## Table of formation energy, mean nearest-neighbour distance and Fermi velocity for crystals that contain titanium

Below are the formation energy, mean nearest-neighbour distance and Fermi velocity of 14 crystals that contain titanium. All values come from calculations with PBE in ABINIT.

| crystal | structure | formation energy (eV/atom) | mean nearest-neighbour distance (Å) | mean Fermi velocity (×10⁵ m/s) |
|---|---|---|---|---|
| TiC | rock salt | −0.9068 | 2.17 | 5.7 |
| TiTaN2 | Imm2 | −1.2901 | 2.19 | 2.5 |
| ZrTiN2 | P4/mmm | −1.6683 | 2.22 | 7.2 |
| TiS | zinc blende | −0.9747 | 2.37 | 2.5 |
| Ti2Si | R-3m | −0.1830 | 2.48 | 2.1 |
| TiS | NiAs type | −1.4446 | 2.48 | 2.7 |
| Ti2Ge | R-3m | −0.1316 | 2.53 | 1.9 |
| TiZnRh2 | Heusler | −0.7661 | 2.64 | 4.4 |
| ZrTiSi2 | Cmmm | −0.5118 | 2.65 | 3.7 |
| TiCu | WC type | 0.0999 | 2.71 | 2.7 |
| TiMo3 | Cmmm | −0.0607 | 2.72 | 4.3 |
| HfTiMo2 | P2/m | 0.0217 | 2.72 | 3.9 |
| TiZnAg2 | Heusler | −0.0083 | 2.78 | 4.0 |
| TiGa2Ag | Heusler | −0.0753 | 2.79 | 3.0 |

Of the crystals in the table, TiCu has the highest formation energy (0.0999 eV/atom) and ZrTiN2 has the lowest formation energy (−1.6683 eV/atom). On the whole, the mean nearest-neighbour distance and the formation energy rise together: where the mean nearest-neighbour distance is larger, the formation energy is mostly higher too. The trend does not hold for TiGa2Ag and TiCu. Although TiGa2Ag has the larger mean nearest-neighbour distance, 2.79 Å compared with 2.71 Å, its formation energy of −0.0753 eV/atom is lower than that of TiCu, 0.0999 eV/atom.